# Table of work function, mean nearest-neighbour distance and density of states near the Fermi level for films with (110) faces

VASP was used with PBEsol to calculate the work function, mean nearest-neighbour distance and density of states near the Fermi level of 18 films with (110) faces. The table gives the results.

```json
[
  {"crystal": "Ac(110)", "crystal structure": "–", "film": "10 Å, Ac at the surface", "work function (eV)": 2.82, "mean nearest-neighbour distance (Å)": 3.82, "DOS within 0.2 eV of the Fermi level (states/eV per atom)": 1.77},
  {"crystal": "In4CdAu(110)", "crystal structure": "–", "film": "9 Å, Cd at the surface", "work function (eV)": 4.11, "mean nearest-neighbour distance (Å)": 2.87, "DOS within 0.2 eV of the Fermi level (states/eV per atom)": 0.44},
  {"crystal": "Cu2TeSe(110)", "crystal structure": "–", "film": "8 Å, Te at the surface", "work function (eV)": 5.04, "mean nearest-neighbour distance (Å)": 2.39, "DOS within 0.2 eV of the Fermi level (states/eV per atom)": 1.05},
  {"crystal": "Al5Cu2(110)", "crystal structure": "–", "film": "10 Å, Cu at the surface", "work function (eV)": 4.34, "mean nearest-neighbour distance (Å)": 2.49, "DOS within 0.2 eV of the Fermi level (states/eV per atom)": 0.33},
  {"crystal": "CdPtPb(110)", "crystal structure": "half-Heusler", "film": "11.5 Å", "work function (eV)": 4.33, "mean nearest-neighbour distance (Å)": 2.78, "DOS within 0.2 eV of the Fermi level (states/eV per atom)": 0.51},
  {"crystal": "CoRuSi2(110)", "crystal structure": "P4/mmm", "film": "6.1 Å", "work function (eV)": 4.95, "mean nearest-neighbour distance (Å)": 2.38, "DOS within 0.2 eV of the Fermi level (states/eV per atom)": 0.40},
  {"crystal": "MgIn(110)", "crystal structure": "–", "film": "9 Å, In at the surface", "work function (eV)": 4.00, "mean nearest-neighbour distance (Å)": 3.15, "DOS within 0.2 eV of the Fermi level (states/eV per atom)": 0.48},
  {"crystal": "Hf2ZnRe(110)", "crystal structure": "Heusler", "film": "4.6 Å", "work function (eV)": 4.09, "mean nearest-neighbour distance (Å)": 2.66, "DOS within 0.2 eV of the Fermi level (states/eV per atom)": 1.01},
  {"crystal": "NaBi(110)", "crystal structure": "P4/mmm", "film": "7.2 Å", "work function (eV)": 3.78, "mean nearest-neighbour distance (Å)": 3.37, "DOS within 0.2 eV of the Fermi level (states/eV per atom)": 0.90},
  {"crystal": "TiAlCoNi(110)", "crystal structure": "P4mm", "film": "8.3 Å", "work function (eV)": 4.43, "mean nearest-neighbour distance (Å)": 2.42, "DOS within 0.2 eV of the Fermi level (states/eV per atom)": 0.74},
  {"crystal": "Fe3Ni5Ru2(110)", "crystal structure": "–", "film": "9 Å, Ru at the surface", "work function (eV)": 4.98, "mean nearest-neighbour distance (Å)": 2.45, "DOS within 0.2 eV of the Fermi level (states/eV per atom)": 1.34},
  {"crystal": "NbRh(110)", "crystal structure": "P4/mmm", "film": "8.0 Å", "work function (eV)": 4.47, "mean nearest-neighbour distance (Å)": 2.71, "DOS within 0.2 eV of the Fermi level (states/eV per atom)": 1.16},
  {"crystal": "CuAu2(110)", "crystal structure": "–", "film": "9 Å, Cu at the surface", "work function (eV)": 4.58, "mean nearest-neighbour distance (Å)": 2.55, "DOS within 0.2 eV of the Fermi level (states/eV per atom)": 0.33},
  {"crystal": "WP(110)", "crystal structure": "I4_1md", "film": "6.8 Å", "work function (eV)": 4.49, "mean nearest-neighbour distance (Å)": 2.35, "DOS within 0.2 eV of the Fermi level (states/eV per atom)": 0.74},
  {"crystal": "ZrTaC2(110)", "crystal structure": "P4/mmm", "film": "9.1 Å", "work function (eV)": 3.59, "mean nearest-neighbour distance (Å)": 2.20, "DOS within 0.2 eV of the Fermi level (states/eV per atom)": 0.22},
  {"crystal": "Al(110)", "crystal structure": "fcc", "film": "8.5 Å", "work function (eV)": 3.95, "mean nearest-neighbour distance (Å)": 2.80, "DOS within 0.2 eV of the Fermi level (states/eV per atom)": 0.54},
  {"crystal": "NiRuGe2(110)", "crystal structure": "P4/mmm", "film": "8.5 Å", "work function (eV)": 4.70, "mean nearest-neighbour distance (Å)": 2.50, "DOS within 0.2 eV of the Fermi level (states/eV per atom)": 0.65},
  {"crystal": "InP(110)", "crystal structure": "rock salt", "film": "9.7 Å", "work function (eV)": 4.67, "mean nearest-neighbour distance (Å)": 2.66, "DOS within 0.2 eV of the Fermi level (states/eV per atom)": 0.54}
]
```

The density of states near the Fermi level is highest for Ac(110) and lowest for ZrTaC2(110). The values are 1.77 states/eV per atom and 0.22 states/eV per atom. No clear trend links the density of states near the Fermi level to the mean nearest-neighbour distance in these crystals. The mean nearest-neighbour distance is almost equal for Cu2TeSe(110) (2.39 Å) and CoRuSi2(110) (2.38 Å). The density of states near the Fermi level is not: 1.05 states/eV per atom for Cu2TeSe(110), 0.40 states/eV per atom for CoRuSi2(110).